Formation energy, elastic constant C33 and bulk modulus of crystals that contain carbon

The table below lists the formation energy, elastic constant C33 and bulk modulus of 10 crystals that contain carbon, which I calculated with MACE-MPA-0 in MACE 0.3.16.

| crystal | formation energy (eV/atom) | C33 (GPa) | bulk modulus (GPa) |
|---|---|---|---|
| Ta2NbC3 (I4/mmm) | −0.609 | 722.3 | 368 |
| Hf3Ta5C8 (R-3m) | −0.836 | 639.4 | 349 |
| Si5CN8 (R-3m) | −0.374 | 672.0 | 295 |
| TiCr2WC2 (P4mm) | −0.352 | 500.6 | 282 |
| Zr3Hf2C5 (R-3m) | −0.936 | 529.3 | 277 |
| Zr5C2O3 (R-3m) | −1.870 | 295.1 | 224 |
| Ti3Al2Mo3C4 (P3m1) | −0.511 | 295.6 | 202 |
| MgAlNi6C2 (P4/mmm) | −0.201 | 294.4 | 176 |
| Ti4Al2PC (P-3m1) | −0.679 | 263.3 | 134 |
| ZnSiCS (P3m1) | −0.112 | 250.2 | 111 |

No crystal in the table exceeds Ta2NbC3 in bulk modulus (368 GPa), and none falls below ZnSiCS (111 GPa). Crystals with a higher bulk modulus tend to have a higher elastic constant C33 as well, though not in every case. I find that Hf3Ta5C8 and Si5CN8 break the tendency. Hf3Ta5C8 has the higher bulk modulus (349 GPa to 295 GPa), while its elastic constant C33, 639.4 GPa, is lower than that of Si5CN8, 672.0 GPa. Taking only the 3 crystals that contain aluminium, I get a mean bulk modulus of 171 GPa, compared with 272 GPa for all other entries.

Some of these crystals exist only on paper, and calculations like these do not show which of them can be made.